The volume per atom and formation energy of 10 crystals that contain nitrogen were obtained from PET-OMAD-S calculations performed with UPET 0.3.1 and are collected in the table.

| crystal | structure | volume per atom (Å³) | formation energy (eV/atom) |
|---|---|---|---|
| GaInB2N4 | P3m1 | 9.4 | −0.2467 |
| Sc4GaN5 | I4/mmm | 10.9 | −1.6848 |
| YSc4In2N7 | R3m | 12.0 | −1.3871 |
| ZrSi2N4 | P2_1/m | 12.4 | −1.2378 |
| AlGa3In4N8 | Pm | 13.2 | −0.3760 |
| TaNbN | P3m1 | 13.2 | −0.9675 |
| Al3B3Sb2N4 | Cm | 13.7 | −0.3534 |
| CdSnN2 | R3m | 15.7 | 0.2813 |
| GaInAsN | R3m | 18.7 | 0.1587 |
| Ga4In2Sb5N | P3m1 | 27.5 | 0.1116 |

A tendency is observed for the volume per atom to be larger where the formation energy is higher. GaInB2N4 goes against this: its formation energy is higher than that of ZrSi2N4 (−0.2467 eV/atom against −1.2378 eV/atom), yet its volume per atom is smaller (9.4 Å³ against 12.4 Å³). The extremes of the volume per atom are given by Ga4In2Sb5N with 27.5 Å³ at the upper end and by GaInB2N4 with 9.4 Å³ at the lower end.